The table below lists the minimum optical phonon frequency, elastic constant C44, band gap and elastic constant C13 of 14 crystals of space group I-4, calculated with LDA in CP2K.

| crystal | min. optical phonon at Γ (cm⁻¹) | C44 (GPa) | band gap (eV) | C13 (GPa) |
|---|---|---|---|---|
| BAsO4 | 213.9 | 54 | 4.92 | 52 |
| GaNO4 | 159.2 | 35 | 4.25 | 55 |
| BSbO4 | 184.3 | 26 | 2.75 | 35 |
| Zn2GaPN4 | 172.5 | 152 | 2.67 | 165 |
| ZnAlGaSe4 | 82.0 | 40 | 1.84 | 37 |
| AlGaAg2S4 | 35.5 | 27 | 1.30 | 69 |
| YInAg2S4 | 26.0 | 10 | 1.25 | 64 |
| YInAg2Se4 | 19.3 | 8 | 0.89 | 56 |
| AlGa4As5 | 90.2 | 58 | 0.76 | 53 |
| AlGaAg2Se4 | 28.1 | 26 | 0.57 | 58 |
| Si4Ge5Sn | 100.7 | 69 | 0.52 | 51 |
| Ga4Sb2AsP | 66.5 | 53 | 0.52 | 48 |
| ZnCuAgGeS4 | 59.6 | 41 | 0.35 | 73 |
| In4Sb2AsP | 45.2 | 34 | 0.00 | 43 |

In general, a higher minimum optical phonon frequency is accompanied by a higher elastic constant C44. An exception is BSbO4: its minimum optical phonon frequency (184.3 cm⁻¹) is higher than that of Ga4Sb2AsP (66.5 cm⁻¹), yet its elastic constant C44 (26 GPa) is lower than that of Ga4Sb2AsP (53 GPa). Among the crystals considered, Zn2GaPN4 has the highest elastic constant C44 (152 GPa) and YInAg2Se4 the lowest (8 GPa). For the 3 crystals that contain phosphorus, the mean elastic constant C44 amounts to 80 GPa. The remaining crystals average 36 GPa.